# The minimum optical phonon frequency and volume per atom of crystals of space group R32

The table below lists the minimum optical phonon frequency and volume per atom of 9 crystals of space group R32, all of which were calculated with SevenNet-l3i5 in SevenNet 0.13.0.

| crystal | min. optical phonon at Γ (cm⁻¹) | volume per atom (Å³) |
|---|---|---|
| LaYAl2S6 | -123 | 20.33 |
| LaAl2InO6 | -119 | 10.76 |
| SrZrAl2O6 | -213 | 10.46 |
| CaHfRu2O6 | -228 | 11.41 |
| Li5Bi | 110 | 20.33 |
| TiAl2PbO6 | -297 | 10.49 |
| ZnSnO3 | 80 | 11.92 |
| SrHfAl2O6 | -230 | 10.35 |
| SrTiAl2O6 | -317 | 10.29 |

For the series SrTiAl2O6 10.29 Å³, SrZrAl2O6 10.46 Å³, SrHfAl2O6 10.35 Å³, in which one element is exchanged for heavier members of its group, the volume per atom changes direction along the way. As the minimum optical phonon frequency becomes higher, the volume per atom generally becomes larger as well, though a few crystals may depart from this pattern.

This tendency does not hold everywhere. ZnSnO3 has a higher minimum optical phonon frequency than LaYAl2S6 (80 cm⁻¹ against -123 cm⁻¹), yet its volume per atom of 11.92 Å³ is smaller than the 20.33 Å³ of LaYAl2S6. Taking the mean volume per atom separately, we obtain 10.37 Å³ for the 3 crystals that contain strontium and 14.21 Å³ for all others. For the phonon frequencies collected here, a negative number marks an imaginary frequency. When one appears, the structure in this form is not a stable one.